## Density and volume per atom for a set of crystals of three elements

We calculated density and volume per atom for 12 crystals of three elements. The method was PET-OMAD-S, and the program was UPET. The formula of each crystal fixes its mean atomic mass. The calculations play no part in it.

```
crystal               density (g/cm³)  volume per atom (Å³)  mean atomic mass (u)
ZrSnSe4 (P-4m2)                 5.938                24.506                 87.64
SrNi2As2 (I4/mmm)               6.854                17.193                 70.97
TaWMo2 (Cmm2)                  14.501                15.937                139.17
ZnSnN2 (P3m1)                   6.510                13.525                 53.03
HfZnO3 (R-3)                    8.517                11.381                 58.37
Si5SnC6 (R3)                    4.105                11.165                 27.60
Nb2CN (P4/nmm)                  8.136                10.809                 52.96
Zr4GeO10 (I4/mmm)               6.285                10.524                 39.83
Hf3Ti4N7 (R-3m)                 9.599                10.194                 58.93
LiAlC (half-Heusler)            2.598                 9.786                 15.31
Ti2VC3 (Immm)                   5.338                 9.472                 30.45
ZnCuH2 (P4/mmm)                 6.672                 8.148                 32.74
```

The largest volume per atom belongs to ZrSnSe4. The smallest belongs to ZnCuH2. The volume per atom and the mean atomic mass tend to rise together. One exception involves Si5SnC6 and Hf3Ti4N7. Of the two, Si5SnC6 has the larger volume per atom, 11.165 Å³ to 10.194 Å³. Its mean atomic mass, at 27.60 u, is lower than the 58.93 u of Hf3Ti4N7. Averaged over the 3 crystals that contain tin, the volume per atom is 16.399 Å³. The remaining crystals give 11.494 Å³.